Calculated values: shear modulus and elastic constant C33 of crystals that contain yttrium

Listed here are 12 crystals that contain yttrium together with their shear modulus and elastic constant C33. All values were obtained from MACE-MPA-0+D3(BJ) calculations carried out in MACE.

```
crystal    structure  shear modulus (GPa)  C33 (GPa)
YSiTe3         P-31m                   13       24.7
YScN2          P-4m2                   30      140.8
YBiS2O        P4/nmm                   33       95.7
YGaO3           P3m1                   34       79.6
YInO3            R32                   56      179.6
ErYV2O8          I-4                   58      204.3
LuYAl2O6       P-3m1                   86      285.8
Y2AlIn2N5       R-3m                   86      343.5
YAl3O6           R-3                   94      309.4
YScAlN3         P3m1                  122      408.3
LaYAl2O6      P4/mmm                  129      353.6
YSc2Al2N5        R3m                  134      422.6
```

A higher shear modulus tends to go with a higher elastic constant C33, although the relation is not strict. The tendency does not hold for YGaO3 and YScN2: YGaO3 has the higher shear modulus of the two, 34 GPa against 30 GPa, but its elastic constant C33, 79.6 GPa, is lower than that of YScN2, 140.8 GPa.